### Table of band gap and ionisation energy for films with (010) faces

The table lists the band gap and ionisation energy of 6 films with (010) faces, calculated with r2SCAN+D3(BJ) in GPAW 26.7.0. The geometries used here come from an earlier relaxation with PBE.

| crystal | crystal structure | film | band gap (eV) | ionisation energy (eV) |
|---|---|---|---|---|
| CaF2(010) | – | 8 Å, F at the surface | 6.39 | 8.38 |
| Cd4Te3Se(010) | Cm | 9.2 Å | 1.87 | 5.77 |
| AlGaTlP3(010) | Imm2 | 4.0 Å | 1.63 | 5.50 |
| Ca2BrF3(010) | – | 8 Å, Br at the surface | 2.81 | 6.26 |
| AlGa2As3(010) | Imm2 | 18.3 Å | 1.26 | 5.38 |
| Ga2Se3(010) | Cc | 6.0 Å | 1.78 | 5.88 |

Of all entries, CaF2(010) has the largest band gap (6.39 eV) and AlGa2As3(010) the smallest band gap (1.26 eV). A higher ionisation energy mostly goes with a larger band gap in this table. The tendency does not hold for Ga2Se3(010) and Cd4Te3Se(010). Although Ga2Se3(010) has a higher ionisation energy, 5.88 eV against 5.77 eV, its band gap of 1.78 eV is smaller than the 1.87 eV of Cd4Te3Se(010). Averaged over the 3 crystals that contain gallium, the band gap is 1.56 eV. The remaining crystals average 3.69 eV.